## Comparison of crystals of space group P4/mmm that contain fluorine by band gap and volume per atom

All values below come from LDA calculations in VASP and give the band gap and volume per atom of 10 crystals of space group P4/mmm that contain fluorine. Volumes from LDA tend to run slightly below measured values. Densities therefore come out slightly high.

| crystal | band gap (eV) | volume per atom (Å³) |
|---|---|---|
| KLiF2 | 5.67 | 14.06 |
| CsPbBr2F | 1.45 | 32.33 |
| TiOF2 | 2.07 | 13.55 |
| YInF6 | 4.51 | 18.48 |
| RbNaPb2F6 | 2.46 | 19.08 |
| Mg2SnPF3 | 0.00 | 16.93 |
| ScHF2 | 2.74 | 15.17 |
| WO2F | 0.00 | 14.21 |
| BaGaO2F | 1.24 | 12.35 |
| BaScO2F | 3.10 | 13.77 |

The largest volume per atom belongs to CsPbBr2F (32.33 Å³), the smallest to BaGaO2F (12.35 Å³). The table shows no consistent connection between band gap and volume per atom. The mean volume per atom is 13.47 Å³ for the 4 crystals that contain oxygen and 19.34 Å³ for all others.